Crystals that contain oxygen: effective electron mass, band gap and effective hole mass

For 9 crystals that contain oxygen the effective electron mass, band gap and effective hole mass were computed with LDA, using SIESTA, and the results are listed below. All structures used here come from an earlier relaxation with PBE+D3(BJ).

| crystal | structure | electron mass (mₑ) | band gap (eV) | hole mass (mₑ) |
|---|---|---|---|---|
| CaMg2HgO4 | R3m | 0.346 | 1.4 | 1.3 |
| SnO | Cmc2_1 | 0.266 | 1.1 | 0.9 |
| ZnSn3O4 | P4mm | 0.493 | 1.0 | 1.1 |
| MgGeO2 | Amm2 | 0.346 | 1.0 | 0.5 |
| W3MoS6O2 | Cm | 0.886 | 0.8 | 0.7 |
| W3MoO8 | Imm2 | 0.632 | 0.7 | 0.5 |
| MgPbO2 | Amm2 | 0.426 | 0.7 | 0.7 |
| WMoO4 | P-3m1 | 0.634 | 0.4 | 0.5 |
| AgSbO2 | P4mm | 0.701 | 0.4 | 0.6 |

On the whole, the effective electron mass goes down as the band gap goes up: where the band gap is larger, the effective electron mass is usually smaller. W3MoS6O2 and WMoO4 are a case where the trend breaks. Although W3MoS6O2 has the larger band gap, at 0.8 eV versus 0.4 eV, its effective electron mass is larger, at 0.886 mₑ versus 0.634 mₑ.